Table of lattice parameter b, lattice parameter a and band gap for crystals of space group P1 that contain tellurium

The table below lists the lattice parameter b, lattice parameter a and band gap of 7 crystals of space group P1 that contain tellurium, calculated with PBE in the unnamed plane-wave code.

```json
[
  {"crystal": "Ga2TeS2", "b (Å)": 7.1500, "a (Å)": 6.729, "band gap (eV)": 1.05},
  {"crystal": "HfSn3TeSe2S5", "b (Å)": 7.6095, "a (Å)": 7.540, "band gap (eV)": 0.00},
  {"crystal": "Hf2Sn2TeSe2S5", "b (Å)": 7.5367, "a (Å)": 7.509, "band gap (eV)": 0.00},
  {"crystal": "Ga4Te5S", "b (Å)": 7.3434, "a (Å)": 7.263, "band gap (eV)": 0.54},
  {"crystal": "GaAuGeTe3Se", "b (Å)": 6.0845, "a (Å)": 6.025, "band gap (eV)": 0.28},
  {"crystal": "GaAuGeTeSe3", "b (Å)": 5.9539, "a (Å)": 5.806, "band gap (eV)": 0.41},
  {"crystal": "Mg2ZnCdTe4", "b (Å)": 8.7539, "a (Å)": 8.745, "band gap (eV)": 1.34}
]
```

Of all entries, Mg2ZnCdTe4 has the largest lattice parameter a, at 8.745 Å, while GaAuGeTeSe3 has the smallest lattice parameter a, at 5.806 Å. Sorted by lattice parameter b, the crystals fall into precisely the order obtained by sorting by lattice parameter a. When only the 4 crystals that contain gallium are considered, the mean lattice parameter a is 6.456 Å. The rest average 7.931 Å.